Outward shift of the neighbours, maximum shift of a host atom and gap between filled and empty levels for a set of point defects in crystals that contain cadmium

The table lists outward shift of the neighbours, maximum shift of a host atom and gap between filled and empty levels for 10 point defects in crystals that contain cadmium. All values were calculated with r2SCAN+D3(BJ) in the unnamed code.

```
crystal,crystal structure,defect,mean outward shift of neighbours (Å),max. shift of a host atom (Å),gap between filled and empty levels (eV)
ZnCdSn2As4,I-4,"Zn vacancy, cell of 39 atoms",-0.25,0.3,0.000
YInCdO4,R3m,"In vacancy, cell of 27 atoms",0.37,0.5,0.113
Zn3CdHg3Te7,R3m,"Hg-on-Zn antisite (site 3 of 3), cell of 42 atoms",0.15,0.2,0.351
Zn2CdO3,P3m1,"Zn vacancy (site 3 of 4), cell of 47 atoms",0.15,0.2,0.000
ZnCdC2O6,R-3,"C vacancy, cell of 39 atoms",-0.04,0.2,0.000
CdCl2,R-3m,"Cd vacancy, cell of 47 atoms",0.00,0.1,0.000
Zn3CdO4,P3m1,"Zn-on-Cd antisite (site 2 of 2), cell of 48 atoms",-0.19,0.2,0.582
Zn7CdS8,P3m1,"S vacancy (site 8 of 8), cell of 47 atoms",-0.26,0.8,1.668
CdSnAs2,P-4m2,"Sn vacancy, cell of 31 atoms",-0.44,0.5,0.000
Zn2Cd2SeS3,R3m,"S-on-Se antisite, cell of 32 atoms",-0.08,0.1,1.704
```

The gap between filled and empty levels does not follow the outward shift of the neighbours in any clear way in these data.